Consider 9 crystals of space group R3m that contain nitrogen. For each of them, Young's modulus, elastic constant C44 and lattice parameter a were calculated with PBE+D3(BJ), using VASP 6.6.1, and the results are collected in the table.

| crystal | Young's modulus (GPa) | C44 (GPa) | a (Å) |
|---|---|---|---|
| InBPN | 190.96 | 51.84 | 3.3618 |
| ZrHfI2N2 | 69.98 | 11.10 | 3.6899 |
| Zr2BrN2Cl | 63.98 | 9.79 | 3.6186 |
| Hf2BrN2Cl | 66.63 | 9.91 | 3.5822 |
| ZnGeN2 | 193.56 | 68.44 | 3.1976 |
| MgSiN2 | 212.42 | 56.47 | 3.0703 |
| NbSbN2Cl2 | 44.74 | 9.46 | 3.5508 |
| Zn2NCl | 44.83 | 4.27 | 3.4473 |
| CdSiN2 | 159.68 | 48.14 | 3.1332 |

At the top of the range stands MgSiN2, with a Young's modulus of 212.42 GPa. At the bottom stands NbSbN2Cl2, with 44.74 GPa. Elastic constant C44 and Young's modulus tend to move together here, a higher elastic constant C44 mostly coming with a higher Young's modulus. ZnGeN2 runs against this trend. Its elastic constant C44 is higher than that of MgSiN2 (68.44 GPa against 56.47 GPa), yet its Young's modulus is lower (193.56 GPa against 212.42 GPa). Averaged over the 4 crystals that contain chlorine, the Young's modulus comes to 55.05 GPa, compared with 165.32 GPa for the rest.